Calculated ionisation energy and electron affinity for sheets that contain tin

This table holds calculated values of ionisation energy and electron affinity for 9 sheets that contain tin. The calculations used HSE06@PBE and were run in GPAW. The crystal structures had been relaxed with LDA before these calculations.

```
crystal	ionisation energy (eV)	electron affinity (eV)
Sn2TeSe	3.856	3.229
Sn4TeSe2S	3.964	3.248
SnSe	4.145	3.171
Sn8TeSe4S3	4.221	3.142
SnBi2Te4	4.994	4.080
PtSnSe4	5.876	4.377
PtSnSeS3	6.240	4.485
PtSnS4	6.632	4.541
SnS2	7.281	4.840
```

The ionisation energy and the electron affinity tend to move together. Where the ionisation energy is higher, the electron affinity is mostly larger too. Compare Sn8TeSe4S3 and Sn2TeSe: the ionisation energy is 4.221 eV for Sn8TeSe4S3 and 3.856 eV for Sn2TeSe, while the electron affinity is 3.142 eV and 3.229 eV. Against the tendency, the electron affinity of Sn8TeSe4S3 is smaller.